Minimum direct gaps for a set of crystals that contain cadmium

I ran LAK calculations in VASP 6.6.1 for 16 crystals that contain cadmium, and the table below gives the minimum direct gaps that came out of them. Before these calculations, the structures were relaxed with PBEsol. The mean atomic mass in the table is not a result of the calculations but follows directly from the formula.

| crystal | structure | mean atomic mass (u) | minimum direct gap (eV) |
|---|---|---|---|
| CdPb5Te6 | C2/m | 160 | 1.4 |
| Zn2CdHgTe4 | P3m1 | 119 | 0.9 |
| CdHg3S4 | P3m1 | 105 | 0.4 |
| Cd4Se3S | Pm-3m | 90 | 1.2 |
| ZnCd3Se4 | Cmmm | 90 | 0.4 |
| Cd2PbS3 | Cmmm | 88 | 1.2 |
| Cd2SeS | R-3m | 84 | 0.7 |
| Al2CdTe2Se2 | C2 | 83 | 2.4 |
| Zn2CdSe2S | I-4m2 | 72 | 2.1 |
| HfCdO3 | Pnma | 68 | 3.4 |
| MgCd2S3 | Immm | 58 | 1.7 |
| CdSnO3 | R32 | 56 | 1.5 |
| ZrCdO3 | R-3 | 50 | 4.2 |
| CdAgPO4 | Cmcm | 45 | 2.5 |
| Cd2SiGeO6 | R3 | 42 | 3.0 |
| Mg3Cd2O5 | I4/mmm | 38 | 3.1 |

The minimum direct gap and the mean atomic mass broadly run against each other here, so that a larger minimum direct gap usually comes with a lower mean atomic mass. CdPb5Te6 and Cd2SeS go against the trend. With a minimum direct gap of 1.4 eV, CdPb5Te6 lies above Cd2SeS at 0.7 eV, while its mean atomic mass is higher, at 160 u against 84 u. A further case is Al2CdTe2Se2 set against CdSnO3. Even though the minimum direct gap of Al2CdTe2Se2 (2.4 eV) is larger than that of CdSnO3 (1.5 eV), its mean atomic mass is higher, at 83 u compared with 56 u for CdSnO3. If you separate out the 6 crystals that contain oxygen, their mean minimum direct gap is 3.0 eV, against 1.2 eV for the remaining ones.